Calculated elastic constant C13, Poisson's ratio, elastic constant C33 and mean nearest-neighbour distance for crystals of space group I-4m2

Using GPAW 26.7.0 with LDA, the elastic constant C13, Poisson's ratio, elastic constant C33 and mean nearest-neighbour distance were calculated for 17 crystals of space group I-4m2. The table shows the results.

```json
[
  {"crystal": "MgHg2Te3", "C13 (GPa)": 38.1, "Poisson's ratio": 0.36, "C33 (GPa)": 53, "mean nearest-neighbour distance (Å)": 2.77},
  {"crystal": "In3SbAs2", "C13 (GPa)": 44.7, "Poisson's ratio": 0.30, "C33 (GPa)": 78, "mean nearest-neighbour distance (Å)": 2.65},
  {"crystal": "GaIn2SbAs2", "C13 (GPa)": 46.5, "Poisson's ratio": 0.30, "C33 (GPa)": 84, "mean nearest-neighbour distance (Å)": 2.57},
  {"crystal": "Al3Sb2As", "C13 (GPa)": 43.7, "Poisson's ratio": 0.26, "C33 (GPa)": 88, "mean nearest-neighbour distance (Å)": 2.55},
  {"crystal": "CdHg2S3", "C13 (GPa)": 61.4, "Poisson's ratio": 0.39, "C33 (GPa)": 79, "mean nearest-neighbour distance (Å)": 2.51},
  {"crystal": "Al3SbAs2", "C13 (GPa)": 51.9, "Poisson's ratio": 0.27, "C33 (GPa)": 100, "mean nearest-neighbour distance (Å)": 2.49},
  {"crystal": "Al2GaSbAs2", "C13 (GPa)": 51.0, "Poisson's ratio": 0.27, "C33 (GPa)": 103, "mean nearest-neighbour distance (Å)": 2.49},
  {"crystal": "BeCd2Te2S", "C13 (GPa)": 49.2, "Poisson's ratio": 0.33, "C33 (GPa)": 84, "mean nearest-neighbour distance (Å)": 2.47},
  {"crystal": "MgZn2Se3", "C13 (GPa)": 53.8, "Poisson's ratio": 0.33, "C33 (GPa)": 87, "mean nearest-neighbour distance (Å)": 2.44},
  {"crystal": "Mg2CdS3", "C13 (GPa)": 57.0, "Poisson's ratio": 0.37, "C33 (GPa)": 74, "mean nearest-neighbour distance (Å)": 2.43},
  {"crystal": "Al2GaAs2P", "C13 (GPa)": 60.6, "Poisson's ratio": 0.27, "C33 (GPa)": 119, "mean nearest-neighbour distance (Å)": 2.40},
  {"crystal": "Zn2CdS3", "C13 (GPa)": 69.2, "Poisson's ratio": 0.34, "C33 (GPa)": 108, "mean nearest-neighbour distance (Å)": 2.33},
  {"crystal": "In2BAsP2", "C13 (GPa)": 66.6, "Poisson's ratio": 0.32, "C33 (GPa)": 148, "mean nearest-neighbour distance (Å)": 2.31},
  {"crystal": "Al2BAs2P", "C13 (GPa)": 68.1, "Poisson's ratio": 0.26, "C33 (GPa)": 175, "mean nearest-neighbour distance (Å)": 2.24},
  {"crystal": "Be2CdS3", "C13 (GPa)": 70.7, "Poisson's ratio": 0.30, "C33 (GPa)": 146, "mean nearest-neighbour distance (Å)": 2.16},
  {"crystal": "Sc2SeO2", "C13 (GPa)": 86.5, "Poisson's ratio": 0.39, "C33 (GPa)": 198, "mean nearest-neighbour distance (Å)": 2.12},
  {"crystal": "ZrGeO4", "C13 (GPa)": 148.1, "Poisson's ratio": 0.37, "C33 (GPa)": 278, "mean nearest-neighbour distance (Å)": 1.92}
]
```

On the whole, the mean nearest-neighbour distance is smaller where the elastic constant C13 is higher. Against this tendency, CdHg2S3 has a higher elastic constant C13 than BeCd2Te2S (61.4 GPa against 49.2 GPa) and still a larger mean nearest-neighbour distance (2.51 Å against 2.47 Å). At the top of the range of mean nearest-neighbour distance is MgHg2Te3 with 2.77 Å. At the bottom is ZrGeO4 with 1.92 Å.